# Crystals of space group P4/mmm that contain palladium: density and density of states near the Fermi level

Here you find 8 crystals of space group P4/mmm that contain palladium with their density and density of states near the Fermi level, all calculated with LDA using GPAW 26.7.0.

```
crystal	density (g/cm³)	DOS within 0.2 eV of the Fermi level (states/eV per atom)
TlPd5Se	12.11	0.451
CaPd5Se	9.57	0.353
Hg2Pd	13.44	0.402
VPd	9.84	0.901
AlCuPd2	9.65	0.176
CoPdSi4	5.58	0.208
PdPt	17.37	1.796
Mg2ZnPd	5.85	0.289
```

A higher density of states near the Fermi level tends to come with a higher density here, although the pattern is not strict. Compare VPd with Hg2Pd: with density of states near the Fermi level values of 0.901 states/eV per atom and 0.402 states/eV per atom, the density of states near the Fermi level of VPd is higher. Its density, however, is lower, at 9.84 g/cm³ against 13.44 g/cm³. Of all entries, PdPt has the highest density, at 17.37 g/cm³, and CoPdSi4 the lowest, at 5.58 g/cm³.